Calculated density and refractive index of crystals that contain potassium

For 16 crystals that contain potassium, the density and refractive index given here were calculated with PBEsol, using the unnamed code.

| crystal | structure | density (g/cm³) | long-wavelength refractive index |
|---|---|---|---|
| KLaTi2O6 | Amm2 | 5.216 | 2.5 |
| K2Li3TlI3Br3 | Cm | 4.261 | 2.0 |
| K3NaSe2O8 | P-3m1 | 3.179 | 1.6 |
| K2MgH4 | I4/mmm | 1.655 | 1.8 |
| K2MgZnF6 | Fm-3m | 3.598 | 1.5 |
| KNbO3 | R-3 | 3.983 | 2.0 |
| K4IBr2Cl | I4/mmm | 3.149 | 1.7 |
| KLi7O4 | P-43m | 2.121 | 1.8 |
| KTaO3 | R-3 | 5.906 | 1.9 |
| KNaLi6Pb2O8 | P1 | 4.984 | 2.0 |
| Rb2KNb3O9 | P3m1 | 5.298 | 2.3 |
| RbKAl2Br8 | Cmmm | 3.568 | 1.9 |
| CsKAgSbCl6 | F-43m | 3.496 | 2.2 |
| KScHf2O6 | I-42m | 7.134 | 2.2 |
| CsKAg4IBrCl4 | Pm | 4.362 | 1.9 |
| RbKAl2Cl8 | Cmmm | 2.468 | 1.7 |

The density and the refractive index tend to rise together: a higher density usually comes with a higher refractive index. For KTaO3 (density 5.906 g/cm³, refractive index 1.9) and CsKAgSbCl6 (density 3.496 g/cm³, refractive index 2.2), the tendency fails: the higher density belongs to KTaO3, yet its refractive index is lower.

Among the 8 crystals that contain oxygen, the density averages 4.728 g/cm³, while the others average 3.320 g/cm³. KScHf2O6 shows the highest density in the table (7.134 g/cm³), while the lowest belongs to K2MgH4 (1.655 g/cm³).